We calculated the surface energy, electron affinity and band gap of 16 films with (11-20) faces that contain nitrogen. The method was PBE, and the program was Quantum ESPRESSO. The results fill the table below.

```
crystal	crystal structure	film	surface energy (J/m²)	electron affinity (eV)	band gap (eV)
GaInN2(11-20)	R3m	6.8 Å	1.24	4.5	0.815
HfAlN2F(11-20)	P-6m2	6.6 Å	0.91	4.2	0.244
Al2InN3(11-20)	P3m1	9.8 Å	1.47	4.1	1.123
In3AsPN(11-20)	P3m1	6.1 Å	0.45	4.5	0.387
B2PN(11-20)	P3m1	8.7 Å	-0.17	3.9	0.856
In4AsP2N(11-20)	R3m	6.1 Å	0.49	4.4	0.544
ZnSiN2(11-20)	R3m	6.2 Å	1.01	4.2	1.415
AlGa2N3(11-20)	P3m1	8.0 Å	1.88	4.0	1.611
Ga3AlN4(11-20)	P3m1	8.0 Å	1.76	3.9	1.794
Al2PN(11-20)	R3m	8.7 Å	0.42	4.2	0.783
ScAl2InN4(11-20)	R-3m	6.2 Å	1.94	4.4	0.182
GaAlN2(11-20)	R3m	4.7 Å	2.03	4.0	1.322
AlBN2(11-20)	R3m	5.7 Å	0.20	2.8	2.399
ZnGeN2(11-20)	R3m	8.1 Å	1.09	5.1	0.412
Li4IN(11-20)	R-3m	7.7 Å	0.16	2.2	1.688
ZnSnN2(11-20)	R3m	3.4 Å	0.94	4.5	0.994
```

There is a clear trend. A larger electron affinity tends to come with a smaller band gap. A few crystals may break it. GaInN2(11-20) and HfAlN2F(11-20) go against the trend. The electron affinity is 4.5 eV for GaInN2(11-20) and 4.2 eV for HfAlN2F(11-20). But the band gap is 0.815 eV for GaInN2(11-20) and 0.244 eV for HfAlN2F(11-20), so it is larger for GaInN2(11-20). The 5 crystals that contain indium have a mean band gap of 0.610 eV. The others average 1.229 eV. AlBN2(11-20) has the largest band gap in the table, at 2.399 eV. ScAl2InN4(11-20) has the smallest, at 0.182 eV.